**Results for crystals of space group Pmmm: densities of states near the Fermi level**

Calculations with r2SCAN in VASP 6.6.1 yield the densities of states near the Fermi level of 9 crystals of space group Pmmm, which the table collects. Relaxation of the crystal structures had been done with LDA before the present calculations. Mean atomic masses are given by the formula of each crystal and are not calculated results.

```
crystal,mean atomic mass (u),DOS within 0.2 eV of the Fermi level (states/eV per atom)
LiAlPbP2,60.6,0.367
Pt3PbS4,115.1,0.388
Sc2ZrAs2Se2,69.8,0.347
LiCdAu2Pt4,161.7,0.414
LiAlPbBi2,131.8,0.503
TiMn2AuO4,52.3,0.206
Pd3PbS4,81.8,0.302
VMn2AuO4,52.7,0.344
LiAlPbAs2,78.2,0.456
```

The highest density of states near the Fermi level in the table belongs to LiAlPbBi2, the lowest density of states near the Fermi level to TiMn2AuO4. In most cases, where the mean atomic mass is higher, the density of states near the Fermi level is higher too.

Pd3PbS4 and LiAlPbP2 go against this tendency: Pd3PbS4 has the higher mean atomic mass of the two (81.8 u against 60.6 u), yet its density of states near the Fermi level, 0.302 states/eV per atom, is lower than that of LiAlPbP2, 0.367 states/eV per atom. Pt3PbS4 and LiAlPbAs2 form a second exception: Pt3PbS4 has the higher mean atomic mass (115.1 u against 78.2 u), yet its density of states near the Fermi level is lower (0.388 states/eV per atom against 0.456 states/eV per atom). Among the crystals, 4 contain lithium. Their densities of states near the Fermi level average 0.435 states/eV per atom, those of the others 0.317 states/eV per atom.